This table gives computed lattice parameter a and density for 7 crystals of space group P6_3mc that contain carbon. The calculations used PBE as implemented in the unnamed code. We list the mean atomic mass for reference. It derives from the formula, not from the calculations.

| crystal | a (Å) | density (g/cm³) | mean atomic mass (u) |
|---|---|---|---|
| TiTaAlC | 3.07 | 7.8 | 67 |
| WSiC2 | 3.11 | 8.3 | 59 |
| ScNbInC | 3.25 | 6.5 | 66 |
| GeC | 3.25 | 5.8 | 42 |
| LaNbInC | 3.35 | 7.4 | 90 |
| YNbInC | 3.35 | 6.8 | 77 |
| ZrC | 3.85 | 5.6 | 52 |

We observe an inverse trend between the density and the lattice parameter a. Exceptions may occur. LaNbInC and ScNbInC form an exception. LaNbInC leads in density, with 7.4 g/cm³ against 6.5 g/cm³. Its lattice parameter a is larger nonetheless, with 3.35 Å against 3.25 Å. Among these crystals, the lattice parameter a is largest for ZrC (3.85 Å). It is smallest for TiTaAlC (3.07 Å). PBE usually gives volumes slightly larger than measured. Densities are therefore slightly too low.